## Change in volume per atom, distance to the site's neighbours and density of states near the Fermi level in point defects in crystals that contain silicon

With r2SCAN in the unnamed code, we calculate the change in volume per atom, distance to the site's neighbours and density of states near the Fermi level of 14 point defects in crystals that contain silicon and list them below.

<table>
<tr><th>crystal</th><th>crystal structure</th><th>defect</th><th>change in volume (%)</th><th>mean distance to neighbours (Å)</th><th>DOS within 0.4 eV of the Fermi level (states/eV per atom)</th></tr>
<tr><td>VSiC2</td><td>P3m1</td><td>P-doped, cell of 48 atoms</td><td>-0.33</td><td>1.833</td><td>0.35</td></tr>
<tr><td>Sc5Si3</td><td>P6_3/mcm</td><td>Hf-doped, cell of 48 atoms</td><td>-0.21</td><td>2.833</td><td>0.61</td></tr>
<tr><td>CoPtSiGe</td><td>Pmc2_1</td><td>Fe-doped, cell of 32 atoms</td><td>-0.01</td><td>2.553</td><td>0.26</td></tr>
<tr><td>Si4Ge5Sn</td><td>R3m</td><td>Al-doped, cell of 40 atoms</td><td>0.31</td><td>2.447</td><td>0.08</td></tr>
<tr><td>Si5Ge6Pb</td><td>P3m1</td><td>As-doped, cell of 36 atoms</td><td>0.31</td><td>2.603</td><td>0.19</td></tr>
<tr><td>TiSi2</td><td>Cmcm</td><td>Ta-doped, cell of 30 atoms</td><td>0.38</td><td>2.687</td><td>0.28</td></tr>
<tr><td>ThOsSi3</td><td>I4mm</td><td>6.67% Ge</td><td>0.61</td><td>2.646</td><td>0.33</td></tr>
<tr><td>Ir3Si</td><td>I4/mcm</td><td>25% Ge</td><td>1.03</td><td>2.548</td><td>0.55</td></tr>
<tr><td>CoSi2</td><td>fluorite</td><td>Rh-doped, cell of 24 atoms</td><td>1.13</td><td>2.332</td><td>0.33</td></tr>
<tr><td>WSi2</td><td>I4/mmm</td><td>Ga-doped, cell of 27 atoms</td><td>1.46</td><td>2.671</td><td>0.17</td></tr>
<tr><td>BaPtSi3</td><td>I4mm</td><td>Ag-doped, cell of 25 atoms</td><td>1.48</td><td>2.647</td><td>0.31</td></tr>
<tr><td>UOs2Si2</td><td>I4/mmm</td><td>Sb-doped, cell of 40 atoms</td><td>1.62</td><td>2.567</td><td>0.58</td></tr>
<tr><td>Ni3Si</td><td>Cu3Au type</td><td>Pt-doped, cell of 32 atoms</td><td>1.89</td><td>2.526</td><td>0.59</td></tr>
<tr><td>NiSi2</td><td>fluorite</td><td>As-doped, cell of 24 atoms</td><td>5.17</td><td>2.537</td><td>0.33</td></tr>
</table>

The change in volume per atom does not follow the density of states near the Fermi level in any clear way across these crystals. We find the highest density of states near the Fermi level for Hf-doped Sc5Si3, at 0.61 states/eV per atom, and the lowest density of states near the Fermi level for Al-doped Si4Ge5Sn, at 0.08 states/eV per atom. Splitting the table, we find a mean density of states near the Fermi level of 0.18 states/eV per atom among the 3 crystals that contain germanium and 0.40 states/eV per atom among the remaining ones.